Effective hole mass, effective electron mass and minimum direct gap of crystals that contain selenium

The table below lists the effective hole mass, effective electron mass and minimum direct gap of 12 crystals that contain selenium, calculated with SCAN in VASP. Before these calculations, the structures had been relaxed with a different method, PBE. The formula alone determines the mean atomic mass, so that column is not a result of the calculations.

```
crystal,structure,hole mass (mₑ),electron mass (mₑ),minimum direct gap (eV),mean atomic mass (u)
KSbSe2,P2/c,1.38,0.391,1.39,79.70
GeSn2Te2Se,P3m1,0.11,0.332,0.41,107.37
Ag2SeBr6,Fm-3m,1.06,0.307,1.42,86.02
Mg6ZnSnSe8,C2/m,0.58,0.297,1.86,60.11
NaLiSe,half-Heusler,0.78,0.283,3.08,36.30
MgPb2SeS2,Immm,0.25,0.249,1.63,96.97
Mg4TeSe3,P-43m,0.53,0.243,2.62,57.72
AlAgSeS,Cc,0.60,0.191,1.91,61.47
Zn5CdSeS5,P3m1,0.46,0.172,1.65,56.55
ZnCdSeS,Cm,0.36,0.130,1.40,72.21
Zn4TeSe3,P-43m,0.24,0.109,1.37,78.25
BeCd2HgSe4,Pm,0.22,0.092,0.74,93.79
```

The largest minimum direct gap in the table belongs to NaLiSe (3.08 eV), the smallest to GeSn2Te2Se (0.41 eV). As a rule, the larger the minimum direct gap, the lower the mean atomic mass, though not without exceptions. One pair that goes against it is MgPb2SeS2 (minimum direct gap 1.63 eV, mean atomic mass 96.97 u) and Zn4TeSe3 (minimum direct gap 1.37 eV, mean atomic mass 78.25 u). MgPb2SeS2 has the larger minimum direct gap, yet its mean atomic mass is higher. A similar minimum direct gap does not mean a similar mean atomic mass. MgPb2SeS2 and Zn5CdSeS5 have a minimum direct gap of 1.63 eV and 1.65 eV, but a mean atomic mass of 96.97 u and 56.55 u.